**The density, Fermi velocity and mean nearest-neighbour distance of some crystals of space group I4/mmm**

We calculated the density, Fermi velocity and mean nearest-neighbour distance of 7 crystals of space group I4/mmm with LDA. The calculations were run in the unnamed code. The results are in the table.

```
crystal,density (g/cm³),mean Fermi velocity (×10⁵ m/s),mean nearest-neighbour distance (Å)
In,7.75,15.42,3.238
Zr2Ag,8.05,4.17,2.955
LiHf2,10.34,4.25,2.964
Hf2Zn,12.70,3.82,2.838
Hf2Ag,13.35,4.87,2.939
Pt2Si,15.41,10.66,2.448
Hf2Au,15.91,5.08,2.913
```

In this table, the mean nearest-neighbour distance and the Fermi velocity do not seem to be related. In the table, the Fermi velocity ranges from 3.82 ×10⁵ m/s for Hf2Zn to 15.42 ×10⁵ m/s for In. So In has the highest Fermi velocity and Hf2Zn the lowest Fermi velocity. Of the crystals in the table, 4 contain hafnium. On average, their Fermi velocity is 4.50 ×10⁵ m/s. For the remaining ones it is 10.08 ×10⁵ m/s.